## The change in volume per atom and distance to the site's neighbours of point defects in crystals that contain tungsten as calculated

I used UPET 0.3.1 with PET-OMAD-S to calculate the change in volume per atom and distance to the site's neighbours of 8 point defects in crystals that contain tungsten. The table collects the results.

```
crystal,crystal structure,defect,change in volume (%),mean distance to neighbours (Å)
W,Pm-3n,6.25% Ti,-0.12,2.920
TaNb2Ru2W,P4mm,"Bi-doped, cell of 24 atoms",1.43,2.837
Ta3Al2W3,R32,12.5% Si,-0.48,2.797
NbAl6W,P4/mmm,4.17% Zn,-0.12,2.788
Pt3W,I4/mmm,11.1% Re,-0.17,2.766
WMo2,CdI2 type,25% Cr,-2.18,2.680
BaWO4,I4_1/a,12.5% Se,15.07,2.323
RuWO5,Amm2,5% N,0.22,1.830
```

Of the crystals listed, BaWO4 with 12.5% Se has the largest change in volume per atom (15.07 %) and WMo2 with 25% Cr the smallest change in volume per atom (−2.18 %). There is no clear tendency linking the distance to the site's neighbours with the change in volume per atom among these crystals.